# Calculated values of maximum atomic spin moment and maximum gap near the Fermi level across boron vacancies in crystals that contain nitrogen

Using PBEsol as implemented in VASP 6.6.1, we computed the maximum atomic spin moment and maximum gap near the Fermi level of 11 boron vacancies in crystals that contain nitrogen. The table below summarizes these values.

| crystal | crystal structure | defect | max. spin moment of an atom (μB) | max. gap near the Fermi level (eV) |
|---|---|---|---|---|
| BN | zinc blende | B vacancy, cell of 53 atoms | 0.16 | 3.449 |
| LaBN2 | P-1 | B vacancy (site 1 of 3), cell of 23 atoms | 0.21 | 1.330 |
| AlBN2 | Pm | B vacancy, cell of 31 atoms | 0.21 | 1.626 |
| AlB5N6 | R3 | B vacancy (site 1 of 3), cell of 47 atoms | 0.23 | 4.493 |
| Al3B5N8 | Cm | B vacancy (site 4 of 5), cell of 31 atoms | 0.23 | 2.062 |
| AlInB4N6 | Cm | B vacancy (site 2 of 4), cell of 35 atoms | 0.23 | 0.979 |
| Al2GaB3N6 | P31m | B vacancy, cell of 35 atoms | 0.29 | 3.550 |
| Al3GaB2N6 | Cm | B vacancy (site 2 of 2), cell of 35 atoms | 0.31 | 3.464 |
| Li3BN2 | I4_1/amd | B vacancy, cell of 23 atoms | 0.31 | 1.315 |
| AlGaB4N6 | Pm | B vacancy (site 3 of 4), cell of 23 atoms | 0.34 | 1.810 |
| Al2B3N5 | C2 | B vacancy (site 2 of 2), cell of 29 atoms | 0.43 | 2.252 |

The largest maximum gap near the Fermi level in the table belongs to the B vacancy in AlB5N6 (4.493 eV), and the smallest belongs to the B vacancy in AlInB4N6 (0.979 eV). No clear connection between the maximum gap near the Fermi level and the maximum atomic spin moment emerges from these values. With an almost equal maximum gap near the Fermi level, 3.449 eV for the B vacancy in BN and 3.464 eV for the B vacancy in Al3GaB2N6, the two crystals still differ clearly in their maximum atomic spin moment: 0.16 μB against 0.31 μB.